For 8 crystals of space group Cm that contain sulfur, the band gap and volume per atom were calculated with r2SCAN in VASP 6.6.1. The results are listed in the table below. No calculation is involved in the mean atomic mass, which follows from the composition given by the formula.

| crystal | mean atomic mass (u) | band gap (eV) | volume per atom (Å³) |
|---|---|---|---|
| Zr3Hf5S4 | 107.9 | 0.0 | 19.684 |
| Ge3Sb2Te3Se2S | 94.0 | 0.5 | 28.892 |
| Zn7Te5SeS | 86.2 | 1.5 | 26.246 |
| Li2HgSnSe3S | 75.3 | 1.3 | 25.317 |
| TaNbW2S2O6 | 66.8 | 0.0 | 13.172 |
| Mg3HgSe2S2 | 61.9 | 1.8 | 25.132 |
| Zn5SeS4 | 53.4 | 2.4 | 20.141 |
| Mg2SeS | 39.9 | 3.6 | 24.319 |

In most of the table, where the band gap is larger, the mean atomic mass is lower. Zn7Te5SeS and TaNbW2S2O6 run against this tendency. Although the band gap of Zn7Te5SeS is larger, 1.5 eV as against 0.0 eV, its mean atomic mass (86.2 u) is higher than that of TaNbW2S2O6 (66.8 u).